The following 9 films that contain gallium were calculated with r2SCAN in the unnamed plane-wave code, and the table reports their mean nearest-neighbour distance, surface energy and ionisation energy.

```
crystal           crystal structure    film  mean nearest-neighbour distance (Å)  surface energy (J/m²)  ionisation energy (eV)
GaInBiAs(11-20)                 R3m  13.2 Å                               2.5666                    0.5                    4.55
Sr2GaSbO6(100)                 I4/m   8.3 Å                               2.0160                    1.4                    6.21
GaAlP2(110)                  Pmc2_1  10.0 Å                               2.3145                    0.9                    5.69
SrAlGaS4(100)                P4/nbm  11.0 Å                               2.3818                    0.3                    6.67
GaInO3(001)                    C2/m  17.7 Å                               1.8916                    1.6                    6.72
GaP(110)                zinc blende  15.4 Å                               2.3426                    0.9                    5.54
Sc3GaIn2N6(100)                C2/m   4.8 Å                               2.1216                    2.2                    4.01
Al2Ga3Sb4As(100)               Imm2   8.6 Å                               2.5877                    0.6                    4.92
GaInN2(010)                    R-3m   9.5 Å                               2.0232                    1.6                    4.83
```

In general, the mean nearest-neighbour distance falls as the surface energy rises, though not in every case. Sc3GaIn2N6(100) and Sr2GaSbO6(100) run counter to this tendency. Sc3GaIn2N6(100) has the higher surface energy of the two, 2.2 J/m² against 1.4 J/m², but a larger mean nearest-neighbour distance, 2.1216 Å against 2.0160 Å.

Of the crystals in the table, 3 contain aluminium. Their mean surface energy is 0.6 J/m², while that of the rest is 1.4 J/m². Of all entries, Sc3GaIn2N6(100) shows the highest surface energy (2.2 J/m²). At the other end stands SrAlGaS4(100), with 0.3 J/m².